Here we look at 9 crystals of space group P-6m2. Their mean nearest-neighbour distance and density of states near the Fermi level were calculated in the unnamed code with r2SCAN+D3(BJ), and the table below shows the results. Keep in mind that the mean atomic mass needs no calculation at all: the formula alone determines it.

```
crystal    mean nearest-neighbour distance (Å)  mean atomic mass (u)  DOS within 0.2 eV of the Fermi level (states/eV per atom)
In2CdGeO6                                 1.98                  51.1                                                        0.1
CdSiN2                                    2.11                  42.1                                                        0.4
GaAgSeS                                   2.40                  72.2                                                        0.4
TiReS4                                    2.40                  60.4                                                        0.5
NbReS4                                    2.42                  67.9                                                        0.7
NbWS4                                     2.44                  67.5                                                        0.4
ZrWTe2S2                                  2.65                  99.1                                                        0.5
InCuSn2                                   2.87                 103.9                                                        0.4
K3Au3Bi2                                  3.01                 140.8                                                        0.3
```

The mean nearest-neighbour distance is largest for K3Au3Bi2, at 3.01 Å, and smallest for In2CdGeO6, at 1.98 Å. As a rule, though not without exceptions, the crystals whose mean atomic mass is higher are also those whose mean nearest-neighbour distance is larger. You can see an exception in GaAgSeS and NbWS4: GaAgSeS has the higher mean atomic mass of the two, 72.2 u compared with 67.5 u, and still its mean nearest-neighbour distance (2.40 Å) is smaller than that of NbWS4 (2.44 Å).